**Films that contain antimony compared by work function, mean nearest-neighbour distance and surface energy**

Calculations with PBE in Quantum ESPRESSO gave the work function, mean nearest-neighbour distance and surface energy of the 14 films that contain antimony in this table.

| crystal | crystal structure | film | work function (eV) | mean nearest-neighbour distance (Å) | surface energy (J/m²) |
|---|---|---|---|---|---|
| LaSb(001) | rock salt | 16.4 Å | 3.8 | 3.236 | 0.5 |
| LaSbSe2O(100) | P4/nmm | 6.1 Å | 4.0 | 2.521 | 0.7 |
| Sn5Sb(010) | Cm | 6.0 Å | 4.1 | 3.092 | 0.2 |
| BiSb(010) | P2_1/m | 4.5 Å | 4.2 | 2.974 | 0.2 |
| Ga2BiSb(11-20) | R3m | 6.7 Å | 4.3 | 2.716 | 0.4 |
| FeSb(11-20) | NiAs type | 4.0 Å | 4.3 | 2.542 | 0.9 |
| PdPtSbI(11-20) | P3m1 | 4.2 Å | 4.4 | 2.670 | 0.3 |
| TiGaSb(100) | Fdd2 | 4.0 Å | 4.4 | 2.635 | 1.0 |
| InNi2Sb(100) | Pmn2_1 | 7.7 Å | 4.5 | 2.554 | 1.0 |
| Cu2Sb(001) | P4/nmm | 12.3 Å | 4.5 | 2.615 | 0.5 |
| TiFeSb4(100) | I422 | 13.3 Å | 4.6 | 2.750 | 0.6 |
| CoSbS(100) | Pmn2_1 | 9.1 Å | 4.8 | 2.266 | 1.0 |
| InSb(010) | Pmmn | 6.1 Å | 4.9 | 2.978 | 0.2 |
| CrSb(11-20) | NiAs type | 4.0 Å | 5.1 | 2.705 | 0.7 |

Crystals with a higher surface energy mostly have a smaller mean nearest-neighbour distance. The tendency does not hold for TiGaSb(100) against LaSbSe2O(100). With a surface energy of 1.0 J/m² against 0.7 J/m², TiGaSb(100) still has a mean nearest-neighbour distance of 2.635 Å, which is larger than the 2.521 Å of LaSbSe2O(100). LaSb(001) has the largest mean nearest-neighbour distance in the table, 3.236 Å. CoSbS(100) has the smallest mean nearest-neighbour distance, 2.266 Å.